Films that contain nickel: surface energy, electron affinity, ionisation energy and minimum direct gap

The table lists the surface energy, electron affinity, ionisation energy and minimum direct gap of 6 films that contain nickel, calculated with r2SCAN+rVV10 in the unnamed code.

| crystal | crystal structure | film | surface energy (J/m²) | electron affinity (eV) | ionisation energy (eV) | minimum direct gap (eV) |
|---|---|---|---|---|---|---|
| BaNiF6(11-20) | R-3m | 7.3 Å | 0.4 | 6.89 | 9.06 | 2.25 |
| Y2ZnNiO6(11-20) | R-3 | 10.9 Å | 1.6 | 5.76 | 6.64 | 0.87 |
| MgNiO3(0001) | R-3 | 4.5 Å | 1.4 | 2.82 | 4.67 | 1.89 |
| SrNiO3(10-10) | P6_3mc | 13.9 Å | 0.9 | 2.89 | 4.49 | 1.82 |
| TiNiGe(110) | half-Heusler | 11.9 Å | 2.6 | 4.07 | 4.35 | 0.30 |
| HfNiGe(110) | half-Heusler | 8.2 Å | 2.6 | 4.06 | 4.23 | 0.35 |

On the whole, the surface energy is lower where the minimum direct gap is larger. The tendency does not hold for MgNiO3(0001) and SrNiO3(10-10): MgNiO3(0001) has the larger minimum direct gap, 1.89 eV against 1.82 eV, but a higher surface energy, 1.4 J/m² against 0.9 J/m².